**Calculated maximum atomic spin moment and work function for films that contain sulfur**

For 8 films that contain sulfur I calculated the maximum atomic spin moment and work function with PBEsol, using GPAW, and collected the results in the table below.

```json
[
  {"crystal": "Mn2SeS(11-20)", "crystal structure": "P3m1", "film": "8.0 Å", "max. spin moment of an atom (μB)": 4.23, "work function (eV)": 4.7},
  {"crystal": "Mo3Si3S2O10(100)", "crystal structure": "–", "film": "10 Å, S at the surface", "max. spin moment of an atom (μB)": 0.18, "work function (eV)": 5.2},
  {"crystal": "Mn3Fe2S5(001)", "crystal structure": "–", "film": "12 Å, Fe at the surface", "max. spin moment of an atom (μB)": 3.58, "work function (eV)": 4.5},
  {"crystal": "MnTeS(100)", "crystal structure": "Pca2_1", "film": "5.9 Å", "max. spin moment of an atom (μB)": 3.11, "work function (eV)": 4.5},
  {"crystal": "CrCuS2(11-20)", "crystal structure": "R3m", "film": "5.2 Å", "max. spin moment of an atom (μB)": 2.83, "work function (eV)": 5.0},
  {"crystal": "Mn3Ni2S5(001)", "crystal structure": "–", "film": "12 Å, Ni at the surface", "max. spin moment of an atom (μB)": 3.73, "work function (eV)": 5.2},
  {"crystal": "MnS(001)", "crystal structure": "rock salt", "film": "7.4 Å", "max. spin moment of an atom (μB)": 3.99, "work function (eV)": 4.4},
  {"crystal": "CsCoCuS2(100)", "crystal structure": "I-4m2", "film": "7.7 Å", "max. spin moment of an atom (μB)": 1.87, "work function (eV)": 3.7}
]
```

Sorting by work function doesn't put the maximum atomic spin moment values in any recognisable order for this table. In this set, Mn2SeS(11-20) has the largest maximum atomic spin moment, 4.23 μB, and Mo3Si3S2O10(100) the smallest, 0.18 μB. Among the 5 crystals that contain manganese, the mean maximum atomic spin moment is 3.73 μB. The remaining crystals give 1.63 μB.